Results for crystals that contain strontium: band gaps

We calculated the band gaps of 10 crystals that contain strontium. The calculations used PBE and were run in Elk. Relaxation of the structures was done earlier, with PBEsol. The calculations do not give the mean atomic mass. It is derived from the formula of each crystal.

```
crystal       structure  band gap (eV)  mean atomic mass (u)
SrO           NiAs type            3.1                  51.8
Sr2Ca4GeSnO2       Cmmm            0.0                  55.9
BaSrIN              R3m            1.5                  91.5
SrAl4            I4/mmm            0.0                  39.1
Sr4TeSe3          Pm-3m            2.0                  89.4
Sr3SbN            Pm-3m            0.2                  79.7
SrSi               Cmcm            0.0                  57.9
Sr2ZrSnO6         Fm-3m            4.3                  48.1
Sr2SO            P4/mmm            2.2                  55.8
SrAl2Si2          P-3m1            0.0                  39.6
```

Compare Sr2Ca4GeSnO2 (mean atomic mass 55.9 u, band gap 0.0 eV) with Sr2SO (mean atomic mass 55.8 u, band gap 2.2 eV). The mean atomic masses nearly match, the band gaps do not. Here the mean atomic mass and the band gap seem unrelated. Neither tracks the other in a clear way. The mean band gap is 2.4 eV for the 4 crystals that contain oxygen, and 0.6 eV for the others.